Change in volume per atom, distance to the site's neighbours, maximum atomic spin moment and maximum gap near the Fermi level calculated for point defects in crystals that contain oxygen

The following table reports calculated change in volume per atom, distance to the site's neighbours, maximum atomic spin moment and maximum gap near the Fermi level for 16 point defects in crystals that contain oxygen, obtained with PBE in VASP 6.6.1.

| crystal | crystal structure | defect | change in volume (%) | mean distance to neighbours (Å) | max. spin moment of an atom (μB) | max. gap near the Fermi level (eV) |
|---|---|---|---|---|---|---|
| MgZn5O6 | P3m1 | Cu-doped, cell of 36 atoms | −0.139 | 2.012 | 0.562 | 0.2 |
| InGaZnO4 | R3m | Cd-doped, cell of 28 atoms | 3.073 | 2.170 | 0.204 | 0.9 |
| CeO2 | fluorite | 6.25% N | 0.483 | 2.378 | 0.415 | 1.4 |
| SiGeO4 | C222_1 | P-doped, cell of 24 atoms | 6.170 | 2.259 | 0.382 | 1.6 |
| SnSiO4 | P2_1 | N-doped, cell of 24 atoms | −3.244 | 1.782 | 0.545 | 1.7 |
| Zr3Hf3N4O6 | Cm | 12.5% C | 0.621 | 2.180 | 0.272 | 2.0 |
| Sr2MgB2O6 | C2/m | 16.7% Ge | 4.410 | 1.775 | 0.283 | 2.0 |
| CrAl3O6 | R3 | Sn-doped, cell of 40 atoms | 3.684 | 2.078 | 3.043 | 2.0 |
| Y2O3 | R-3c | Hg-doped, cell of 30 atoms | 0.656 | 2.409 | 0.116 | 2.7 |
| La2YAlO6 | R-3 | 16.7% N | 1.787 | 2.025 | 0.514 | 2.7 |
| HfO2 | P4_2/nmc | 6.25% N, +1% biaxial strain in the (001) plane | −0.395 | 2.090 | 0.433 | 3.1 |
| MgCdC2O6 | R-3 | Al-doped, cell of 40 atoms | 2.178 | 1.725 | 0.203 | 3.1 |
| SiO2 | P4_12_12 | Sb-doped, cell of 24 atoms | 5.656 | 1.991 | 0.214 | 3.3 |
| SrZrO3 | Pnma | 25% Na | −0.349 | 2.820 | 0.115 | 3.7 |
| HfSiO4 | F-43m | B-doped, cell of 24 atoms | −3.640 | 1.469 | 0.171 | 4.4 |
| Al2O3 | R-3c | Zn-doped, cell of 40 atoms | 1.426 | 2.063 | 0.109 | 5.2 |

The largest change in volume per atom in the table belongs to P-doped SiGeO4 (6.170 %) and the smallest change in volume per atom to B-doped HfSiO4 (−3.640 %). Across the crystals listed, the maximum gap near the Fermi level gives no reliable indication of the change in volume per atom. For the 3 crystals that contain hafnium, we obtain a mean change in volume per atom of −1.138 %, while the rest average 1.984 %.